**Computed distance to the site's neighbours, maximum gap near the Fermi level and change in volume per atom for point defects in crystals that contain oxygen**

The table lists the distance to the site's neighbours, maximum gap near the Fermi level and change in volume per atom of 8 point defects in crystals that contain oxygen, as calculated with PBEsol in the unnamed plane-wave code.

```
crystal	crystal structure	defect	mean distance to neighbours (Å)	max. gap near the Fermi level (eV)	change in volume (%)
TiO2	P4_2/mnm	F-doped, cell of 24 atoms	2.14	2.090	1.2
GeO2	rutile	25% Se	2.01	1.362	6.3
SiO2	I-42d	6.25% Li	1.82	4.876	2.2
Sr3SiO	Pnma	As-doped, cell of 40 atoms	3.36	0.276	-0.4
Li6BrClO2	P4/mmm	Mg-doped, cell of 30 atoms	1.98	3.404	4.8
NbAlO4	C2/m	16.7% Ga	1.97	3.570	1.0
Ta2O5	Cmmm	25% Bi	2.08	0.928	4.1
SrTiO3	P4/mmm	F-doped, +1.5% biaxial strain in the (001) plane, cell of 30 atoms	2.08	1.969	0.8
```

Where the distance to the site's neighbours is larger, the maximum gap near the Fermi level is usually smaller. One exception is given by F-doped TiO2 and GeO2 with 25% Se, with values of distance to the site's neighbours of 2.14 Å and 2.01 Å and values of maximum gap near the Fermi level of 2.090 eV and 1.362 eV. Here the crystal with the larger distance to the site's neighbours, F-doped TiO2, has the larger maximum gap near the Fermi level. At the top of the range in distance to the site's neighbours stands As-doped Sr3SiO with 3.36 Å. At the bottom stands SiO2 with 6.25% Li with 1.82 Å. A similar distance to the site's neighbours, 2.01 Å for GeO2 with 25% Se and 1.98 Å for Mg-doped Li6BrClO2, is accompanied by a clearly different maximum gap near the Fermi level: 1.362 eV and 3.404 eV respectively.